### Calculated ionisation energy, electron affinity and band gap of films that contain gallium

The table below lists the ionisation energy, electron affinity and band gap of 15 films that contain gallium, calculated with HSE03 in VASP. The crystal structures were relaxed beforehand with PBEsol.

```json
[
  {"crystal": "ScAlGaN3(110)", "crystal structure": "I4mm", "film": "8.6 Å", "ionisation energy (eV)": 4.6, "electron affinity (eV)": 2.16, "band gap (eV)": 2.470},
  {"crystal": "GaIn2As3(100)", "crystal structure": "I-4m2", "film": "8.4 Å", "ionisation energy (eV)": 5.1, "electron affinity (eV)": 3.76, "band gap (eV)": 1.385},
  {"crystal": "GaInAs2(11-20)", "crystal structure": "R3m", "film": "10.4 Å", "ionisation energy (eV)": 5.2, "electron affinity (eV)": 3.96, "band gap (eV)": 1.203},
  {"crystal": "AlGaInBiSb4(100)", "crystal structure": "I-4", "film": "12.8 Å", "ionisation energy (eV)": 5.2, "electron affinity (eV)": 4.32, "band gap (eV)": 0.862},
  {"crystal": "AlGaInAs3(10-10)", "crystal structure": "–", "film": "7 Å, As at the surface", "ionisation energy (eV)": 5.2, "electron affinity (eV)": 3.74, "band gap (eV)": 1.440},
  {"crystal": "GaBAs2(11-20)", "crystal structure": "R3m", "film": "7.4 Å", "ionisation energy (eV)": 5.3, "electron affinity (eV)": 4.17, "band gap (eV)": 1.093},
  {"crystal": "Al2GaSb2As(100)", "crystal structure": "Imm2", "film": "6.4 Å", "ionisation energy (eV)": 5.3, "electron affinity (eV)": 4.81, "band gap (eV)": 0.470},
  {"crystal": "GaInSb2(11-20)", "crystal structure": "P3m1", "film": "4.5 Å", "ionisation energy (eV)": 5.4, "electron affinity (eV)": 3.63, "band gap (eV)": 1.721},
  {"crystal": "Ga3As2P(100)", "crystal structure": "Imm2", "film": "7.9 Å", "ionisation energy (eV)": 5.4, "electron affinity (eV)": 3.84, "band gap (eV)": 1.556},
  {"crystal": "GaAs(110)", "crystal structure": "zinc blende", "film": "4.0 Å", "ionisation energy (eV)": 5.5, "electron affinity (eV)": 3.47, "band gap (eV)": 2.065},
  {"crystal": "Al2Ga2In2As3P3(10-10)", "crystal structure": "–", "film": "7 Å, P at the surface", "ionisation energy (eV)": 5.6, "electron affinity (eV)": 3.85, "band gap (eV)": 1.759},
  {"crystal": "GaCu2BSe4(100)", "crystal structure": "I-4", "film": "10.8 Å", "ionisation energy (eV)": 5.7, "electron affinity (eV)": 4.99, "band gap (eV)": 0.717},
  {"crystal": "AlGaInP3(11-20)", "crystal structure": "P3m1", "film": "7.9 Å", "ionisation energy (eV)": 5.8, "electron affinity (eV)": 3.97, "band gap (eV)": 1.822},
  {"crystal": "Al2GaP2N(11-20)", "crystal structure": "P3m1", "film": "5.5 Å", "ionisation energy (eV)": 5.8, "electron affinity (eV)": 4.53, "band gap (eV)": 1.285},
  {"crystal": "Al4GaP5(11-20)", "crystal structure": "R3m", "film": "3.9 Å", "ionisation energy (eV)": 6.3, "electron affinity (eV)": 3.62, "band gap (eV)": 2.700}
]
```

In terms of ionisation energy, the extremes are Al4GaP5(11-20) (6.3 eV) and ScAlGaN3(110) (4.6 eV). The ionisation energy does not appear to follow the band gap in any consistent way here. The mean ionisation energy is 5.8 eV among the 5 crystals that contain phosphorus and 5.2 eV among the rest.